Each of the 10 point defects in crystals that contain silicon in the table has been treated with MACE-MPA-0 in MACE, and the change in volume per atom and distance to the site's neighbours given there are the results of these calculations.

| crystal | crystal structure | defect | change in volume (%) | mean distance to neighbours (Å) |
|---|---|---|---|---|
| Si5C | P2/m | O-doped, cell of 24 atoms | 5.418 | 1.5314 |
| SiC | R3m | P-doped, cell of 40 atoms | -0.390 | 1.8400 |
| Si5GeN8 | I-4 | 10% Al | 1.094 | 1.8894 |
| Si5GeC4 | Imm2 | 12.5% B | 1.509 | 1.9635 |
| Si3N4 | I-43d | In-doped, cell of 28 atoms | 4.554 | 2.0939 |
| SiGe2 | F222 | Mn-doped, −1% biaxial strain in the (110) plane, cell of 30 atoms | 0.471 | 2.4043 |
| Ru2SiGe | P4/mmm | 12.5% As | 0.829 | 2.5800 |
| CoSi | CsCl type | 6.25% In | 5.097 | 2.6100 |
| TiPtSi2 | Pmn2_1 | 12.5% Ge | 0.937 | 2.6490 |
| Ti2WMoSi4 | Pmm2 | 12.5% Ge, +1.5% biaxial strain in the (001) plane | 2.676 | 2.8266 |

The largest change in volume per atom in the table, 5.418 %, belongs to O-doped Si5C, whereas P-doped SiC has the smallest, -0.390 %. In this set, knowing the distance to the site's neighbours of a crystal says little about its change in volume per atom.